The table below holds the band gaps of 17 crystals that contain sulfur, obtained from r2SCAN+rVV10 calculations performed in VASP. The structures used here were obtained from an earlier relaxation with PBEsol. Mean atomic masses follow from the composition and are not outputs of the calculations. Some of the crystals considered here are hypothetical, and calculations of this type cannot show whether they can be prepared.

```
crystal	structure	mean atomic mass (u)	band gap (eV)
Ta3SbS10	P4mm	70.4	0.000
Hf2CS	P6_3/mmc	100.3	0.000
Mg4TeSe2S	Pm	51.9	2.461
Li2S	antifluorite	15.3	3.797
Mg4Te2SeS	Pm	57.9	2.419
NaHS	P2_1/m	18.7	3.941
Mg5TeS4	I-4m2	37.7	2.177
Ge4TeSe2S	Cm	76.0	0.440
Cd3TeSeS	Cm	96.0	0.945
TaSbS5	I4mm	66.1	0.000
Ge2SnSe2S	P3m1	75.7	0.214
Sn3Se2S	I4/mmm	91.0	0.000
MnS	R-3m	43.5	1.391
CrGe2S3	Immm	48.9	0.000
CdTe4S	Pmn2_1	109.1	0.000
ZrCrAgS4	Imma	54.2	0.593
NaInS2	R-3m	50.5	2.320
```

Crystals with a larger band gap tend to have a lower mean atomic mass. Compared with CrGe2S3, Cd3TeSeS has a larger band gap, 0.945 eV against 0.000 eV, and nevertheless a higher mean atomic mass, 96.0 u against 48.9 u. For the 3 crystals that contain magnesium, the band gap averages 2.352 eV, compared with 0.974 eV for the rest.